For 17 crystals of two elements, the density of states near the Fermi level, mean nearest-neighbour distance and density were calculated with optB88-vdW, using SIESTA 5.4.2. The values are collected below. Unlike the other columns, the mean atomic mass comes from the formula, not from the calculations.

```
crystal,structure,DOS within 0.2 eV of the Fermi level (states/eV per atom),mean atomic mass (u),mean nearest-neighbour distance (Å),density (g/cm³)
Na2Li,I4/mcm,0.470,17.64,3.2486,0.9
Si3C,Fmm2,0.061,24.07,1.9708,2.5
MnSi,CsCl type,1.022,41.51,2.4384,6.2
RhO2,rutile,0.663,44.97,1.9658,7.0
Mg2Sn,antifluorite,0.076,55.77,2.9473,3.5
FeNi,P4/mmm,0.633,57.27,2.4984,8.5
FeCo3,Cu3Au type,1.082,58.16,2.4994,8.7
AlRh,CsCl type,0.310,64.95,2.6142,7.8
SrZn5,P6/mmm,0.396,69.09,2.7172,6.3
TiMo,R-3m,1.266,71.91,2.6834,7.3
TiRu,CsCl type,0.268,74.47,2.6707,8.4
ZnAg,CsCl type,0.246,86.62,2.7450,9.0
ZrPd,CsCl type,1.219,98.82,2.8974,8.8
ZrAg,P4/nmm,0.572,99.55,2.9239,8.2
AgRu,CsCl type,1.688,104.47,2.7382,11.0
NiW3,Cu3Au type,0.788,152.55,2.7576,17.1
MgPb3,P-6m2,0.482,161.48,3.3237,8.9
```

The density is highest for NiW3 (17.1 g/cm³) and lowest for Na2Li (0.9 g/cm³). In most cases a crystal whose density is higher than another's also has a mean atomic mass that is higher. Compare FeNi and TiMo: the density is 8.5 g/cm³ for FeNi and 7.3 g/cm³ for TiMo, while the mean atomic mass is 57.27 u and 71.91 u. So here the higher density goes with the lower mean atomic mass. Why is TiMo less dense than FeNi when its atoms are heavier? Its volume per atom is 16.3 Å³, compared with 11.2 Å³ for FeNi. Since density is mean atomic mass over volume per atom, this difference in volume decides the matter. FeCo3 and ZrAg likewise do not follow the pattern. FeCo3 has a higher density than ZrAg (8.7 g/cm³ and 8.2 g/cm³), while its mean atomic mass is lower, at 58.16 u for FeCo3 and 99.55 u for ZrAg. The density of ZrAg is lower than that of FeCo3 even though its atoms are heavier. The reason is that they take up more room, 20.2 Å³ per atom against 11.0 Å³. Density is mean atomic mass divided by volume per atom, so the extra volume more than offsets the extra mass.